The table lists 10 crystals of four elements together with their Young's modulus and elastic constant C13, calculated with MACE-MPA-0 in MACE.

```
crystal	structure	Young's modulus (GPa)	C13 (GPa)
BaMgAsCl	P4/nmm	18	21
Li4GaIn2Bi	R-3m	32	12
CdSnSeS	P4/mmm	53	32
Al2GaB3P6	P3m1	107	51
Y2GaTlO6	R3	129	96
Mg2GaIn3O8	R-3m	152	81
Ag2ReMoO6	R-3	158	114
Sr2NbSnO6	P4/m	177	79
Co3Ni4Pd8Pt	R3m	185	111
Fe2NiCuPt4	P4/mmm	221	181
```

With respect to the Young's modulus, the extremes are Fe2NiCuPt4 at 221 GPa and BaMgAsCl at 18 GPa. The elastic constant C13 and the Young's modulus tend to rise together across the table. A counterexample is provided by Y2GaTlO6 and Sr2NbSnO6. The elastic constant C13 is 96 GPa for Y2GaTlO6 and 79 GPa for Sr2NbSnO6, so that of Y2GaTlO6 is higher. The Young's modulus is 129 GPa for Y2GaTlO6 and 177 GPa for Sr2NbSnO6, so that of Y2GaTlO6 is lower.